Density and volume per atom of crystals that contain silicon

Calculated density and volume per atom of 16 crystals that contain silicon. Method PBE, program unnamed.

| crystal | structure | density (g/cm³) | volume per atom (Å³) |
|---|---|---|---|
| SiO2 | P4_2/mnm | 4.1 | 8.0 |
| HfSi5N8 | I-4 | 4.8 | 10.7 |
| Co5Ni3Si2Ge2 | Pmm2 | 8.3 | 11.3 |
| Si2CO6 | C222 | 2.6 | 11.8 |
| Co4NiSi10 | C2/m | 4.9 | 12.9 |
| CoNiSi4 | Fd-3m | 4.9 | 13.0 |
| Ni7Si2Sn2 | P3m1 | 7.9 | 13.4 |
| Mg4SiSn3N8 | R3m | 4.5 | 13.6 |
| NbSi2 | P6_422 | 5.6 | 14.7 |
| NiPd2Pt5Si8 | Pm | 10.2 | 14.9 |
| Ti3TaSi4 | Pmmm | 6.1 | 15.0 |
| ZrWSi | P-62m | 9.9 | 16.9 |
| Si5Ge3 | Cm | 3.3 | 22.8 |
| SrCaSi | Pnma | 2.8 | 30.4 |
| Li2CdSiTe4 | I-4 | 4.4 | 31.7 |
| SiSn11 | Cm | 5.2 | 35.3 |

Density and volume per atom show no clear relation in this table. Density equals mean atomic mass divided by volume per atom. With mass in u and volume in Å³, multiplying by 1.6605 gives g/cm³. Volume per atom ranges from 8.0 Å³ for SiO2 to 35.3 Å³ for SiSn11.